For 11 crystals that contain germanium, the formation energy and volume per atom given below were obtained from SevenNet-l3i5 calculations performed in SevenNet. Unlike the other quantities, the mean atomic mass is obtained from the formula rather than from the calculations.

<table>
<tr><th>crystal</th><th>structure</th><th>formation energy (eV/atom)</th><th>volume per atom (Å³)</th><th>mean atomic mass (u)</th></tr>
<tr><td>Si6Ge5Sn</td><td>P31m</td><td>0.087</td><td>22.84</td><td>54.20</td></tr>
<tr><td>Mg4GeSnSe4O4</td><td>Cm</td><td>-1.404</td><td>21.72</td><td>47.75</td></tr>
<tr><td>ZnGeP2</td><td>I-42d</td><td>-0.217</td><td>20.52</td><td>49.99</td></tr>
<tr><td>PdPt3Si2Ge2</td><td>Pm</td><td>-0.587</td><td>16.17</td><td>111.64</td></tr>
<tr><td>HfTiSi2Ge2</td><td>C2</td><td>-0.460</td><td>16.16</td><td>71.30</td></tr>
<tr><td>MgGeN2</td><td>Pna2_1</td><td>-0.620</td><td>12.10</td><td>31.24</td></tr>
<tr><td>Ni7Si2Ge2</td><td>P3m1</td><td>-0.371</td><td>12.02</td><td>55.66</td></tr>
<tr><td>Co3IrSi3Ge</td><td>R3</td><td>-0.519</td><td>12.00</td><td>65.74</td></tr>
<tr><td>TiGeO3</td><td>cubic perovskite</td><td>-1.935</td><td>11.69</td><td>33.70</td></tr>
<tr><td>Hf3GeO8</td><td>Pmm2</td><td>-2.942</td><td>11.18</td><td>61.34</td></tr>
<tr><td>Li2GeTeO6</td><td>R3</td><td>-1.514</td><td>9.80</td><td>31.01</td></tr>
</table>

The lowest formation energy in the table is that of Hf3GeO8 (-2.942 eV/atom), and the highest formation energy is that of Si6Ge5Sn (0.087 eV/atom). The data show a tendency for the formation energy to be higher in crystals whose volume per atom is larger. The tendency does not hold for Mg4GeSnSe4O4 relative to Ni7Si2Ge2: with 21.72 Å³ against 12.02 Å³, Mg4GeSnSe4O4 has the larger volume per atom, but its formation energy of -1.404 eV/atom is lower than that of Ni7Si2Ge2, -0.371 eV/atom. Averaged over the 4 crystals that contain oxygen, the formation energy is -1.949 eV/atom. For the remaining crystals, the mean is -0.384 eV/atom.